### Computed density of states near the Fermi level and distance to the site's neighbours of selected point defects in crystals that contain oxygen

Listed below are the density of states near the Fermi level and distance to the site's neighbours of 8 point defects in crystals that contain oxygen. All values were obtained from PBEsol calculations in VASP 6.6.1.

| crystal | crystal structure | defect | DOS within 0.4 eV of the Fermi level (states/eV per atom) | mean distance to neighbours (Å) |
|---|---|---|---|---|
| MnO2 | P4_2/mnm | Al-doped, cell of 24 atoms | 0.273 | 1.8806 |
| TiVO4 | Cmmm | Cr-doped, cell of 24 atoms | 0.357 | 1.9426 |
| LaFe2BiO6 | R3 | 25% Ti | 0.352 | 1.9567 |
| Ba2CuO3 | Immm | 6.67% N | 0.203 | 1.9722 |
| TiRuO4 | Cmmm | 25% N | 0.278 | 2.0057 |
| CuO | P4_2/mmc | P-doped, cell of 32 atoms | 0.509 | 2.1599 |
| SnO | – | 12.5% N, sheet | 0.252 | 2.1975 |
| RuWO4 | Cmmm | 12.5% P | 0.359 | 2.2365 |

With 2.2365 Å, the distance to the site's neighbours of RuWO4 with 12.5% P is the largest in the set. With 1.8806 Å, that of Al-doped MnO2 is the smallest. The density of states near the Fermi level and the distance to the site's neighbours show no systematic relation here.